Table of maximum zone-centre phonon frequency without LO shift and minimum direct gap for crystals that contain tin

We calculated the maximum zone-centre phonon frequency without LO shift and minimum direct gap of 11 crystals that contain tin with vdW-DF-C09 in SIESTA. The table collects the results. The mean atomic mass is not computed but derived from the chemical formula.

| crystal | structure | max. phonon at Γ, no LO shift (cm⁻¹) | mean atomic mass (u) | minimum direct gap (eV) |
|---|---|---|---|---|
| Ca2TiSnO6 | Fm-3m | 878 | 34.3 | 3.2 |
| Ba2TiSnO6 | Fm-3m | 759 | 53.7 | 2.7 |
| Ba2SnO4 | I4/mmm | 619 | 65.3 | 2.7 |
| ZrSnPb2O6 | P4mm | 773 | 72.0 | 2.4 |
| MgGe2SnO7 | C2 | 900 | 36.4 | 2.2 |
| BaSnO2 | P4/nmm | 399 | 72.0 | 2.1 |
| ZnGe2SnO7 | C2 | 897 | 40.1 | 1.9 |
| Li2ZnSnS4 | I-42m | 417 | 40.8 | 1.7 |
| SnPbBr6 | P312 | 200 | 100.7 | 1.3 |
| PtSnSeS3 | P3m1 | 328 | 81.5 | 1.2 |
| Li2SnTe3 | Imm2 | 364 | 85.9 | 0.5 |

Where the mean atomic mass is higher, the maximum zone-centre phonon frequency without LO shift is mostly lower. ZrSnPb2O6 runs against this tendency: its mean atomic mass is higher than that of Li2ZnSnS4 (72.0 u vs. 40.8 u), but its maximum zone-centre phonon frequency without LO shift is higher (773 cm⁻¹ vs. 417 cm⁻¹). The 7 crystals that contain oxygen have a mean maximum zone-centre phonon frequency without LO shift of 746 cm⁻¹, the others one of 327 cm⁻¹. The mean atomic mass of ZnGe2SnO7 (40.1 u) is close to that of Li2ZnSnS4 (40.8 u), whereas their maximum zone-centre phonon frequency without LO shift differs clearly, at 897 cm⁻¹ and 417 cm⁻¹. The maximum zone-centre phonon frequency without LO shift ranges from 200 cm⁻¹ for SnPbBr6 to 900 cm⁻¹ for MgGe2SnO7.